### Shear modulus, elastic constant C44 and longitudinal speed of sound across a set of crystals of three elements

For this exercise we calculated the shear modulus, elastic constant C44 and longitudinal speed of sound of 12 crystals of three elements with optB88-vdW, using CP2K, and collected the results in the table. The mean atomic mass in the table is not a result of the calculations. It follows from the formula alone.

```
crystal         structure  shear modulus (GPa)  C44 (GPa)  mean atomic mass (u)  longitudinal speed of sound (km/s)
PbZrO3   cubic perovskite                 82.5         70                    69                                 5.9
AgAsN2              I-42d                 39.8         48                    53                                 5.1
ZrPdSn       half-Heusler                 52.6         59                   105                                 4.8
GaAlSb2             P-4m2                 29.2         36                    85                                 4.3
Sc2AgAu           Heusler                 34.6         46                    99                                 4.2
LuPd2Sn           Heusler                 31.9         51                   127                                 3.8
In2SbAs               R3m                 19.8         18                   107                                 3.6
LaTlSe2              R-3m                 20.9         25                   125                                 3.2
CdPbAs2             I-42d                 16.8         23                   117                                 3.2
K2PtH4             I4/mmm                  9.1          9                    40                                 2.9
Rb2PtH4            I4/mmm                  7.9          9                    53                                 2.5
Cs2SnI6             Fm-3m                  6.2          9                   127                                 2.2
```

The shear modulus ranges from 6.2 GPa for Cs2SnI6 to 82.5 GPa for PbZrO3. Compare the shear modulus with the elastic constant C44: where one is higher, the other is usually higher too. AgAsN2 and LuPd2Sn go against this. The shear modulus is higher for AgAsN2 (39.8 GPa) than for LuPd2Sn (31.9 GPa), whereas the elastic constant C44 of AgAsN2, 48 GPa, is lower than that of LuPd2Sn, 51 GPa.